## Point defects in crystals that contain selenium compared by outward shift of the neighbours and defect formation energy

Using rev-vdW-DF2 in VASP 6.6.1, we obtained the outward shift of the neighbours and defect formation energy of 11 point defects in crystals that contain selenium. The table shows them.

```
crystal,crystal structure,defect,mean outward shift of neighbours (Å),defect formation energy (eV)
WMoSe4,P-6m2,"Se-on-Mo antisite, cell of 24 atoms",0.10,5.055
Ga7InTe3Se5,P3m1,"Te-on-Se antisite (site 1 of 5), cell of 48 atoms",0.10,0.407
ZrSnSeS3,P3m1,"Se vacancy, cell of 23 atoms",0.08,3.292
Nb2W2Te3Se5,P3m1,"Nb-on-W antisite (site 2 of 2), cell of 36 atoms",0.04,-1.044
WSeS,P-6m2,"W vacancy (next to 6 S), cell of 23 atoms",0.03,6.058
TaWSe2S2,P3m1,"W-on-Ta antisite, cell of 24 atoms",-0.03,0.695
NbWSeS3,P3m1,"S vacancy (site 3 of 3), cell of 23 atoms",-0.04,3.737
Mo2Se3S,C2/m,"Se vacancy (site 3 of 3), cell of 23 atoms",-0.04,2.975
WMo3Se8,Pmm2,"Se vacancy (site 1 of 4), cell of 23 atoms",-0.05,3.041
Mo4Se3S5,P3m1,"Mo-on-Se antisite (site 3 of 3), cell of 36 atoms",-0.10,4.540
SiSe2,Ibam,"Si vacancy, +1.5% biaxial strain in the (100) plane, cell of 35 atoms",-0.40,2.258
```

The W vacancy in WSeS has the highest defect formation energy, 6.058 eV. The Nb-on-W antisite in Nb2W2Te3Se5 has the lowest defect formation energy, -1.044 eV. Here, knowing the outward shift of the neighbours says little about the defect formation energy.

Defect energies are for neutral defects, with atoms exchanged with the pure elements.